**Effective electron mass and band gap of crystals that contain oxygen**

Here we turn to 13 crystals that contain oxygen. Their effective electron mass and band gap, as calculated with PBEsol in VASP 6.6.1, are listed in the table that follows.

| crystal | structure | electron mass (mₑ) | band gap (eV) |
|---|---|---|---|
| WSi3Pb3O12 | R3 | 3.5 | 3.743 |
| ZnSnO3 | Amm2 | 0.2 | 0.310 |
| CaTaNO2 | P4/mmm | 0.4 | 0.352 |
| TaVO5 | Pnma | 0.7 | 2.098 |
| V2Zn2O7 | C2/m | 1.3 | 1.892 |
| ZrSiGeSnO8 | P1 | 0.9 | 3.238 |
| ZrGePb2O6 | Amm2 | 0.6 | 2.394 |
| Y2TeO6 | R-3 | 0.7 | 2.971 |
| Na6Te2ClO8F | Fm-3m | 0.6 | 2.813 |
| Ba6TiSiO10 | I-42m | 1.7 | 2.897 |
| KTaO3 | Fd-3m | 0.7 | 3.379 |
| BaSrTi2O6 | I4mm | 0.6 | 1.796 |
| Sr3Zr2TiO9 | Cmmm | 0.6 | 2.521 |

Of the crystals in the table, WSi3Pb3O12 has the largest effective electron mass, 3.5 mₑ, and ZnSnO3 the smallest, 0.2 mₑ. The table suggests that the band gap generally follows the effective electron mass: crystals whose effective electron mass is larger mostly have a band gap that is larger too. The tendency does not hold for V2Zn2O7 and Na6Te2ClO8F. With a larger effective electron mass (1.3 mₑ against 0.6 mₑ), V2Zn2O7 still has a smaller band gap (1.892 eV against 2.813 eV). For the 3 crystals that contain silicon, the mean effective electron mass is 2.0 mₑ, and for all the others it is 0.6 mₑ.

Band gaps calculated with PBEsol are usually smaller than the measured ones.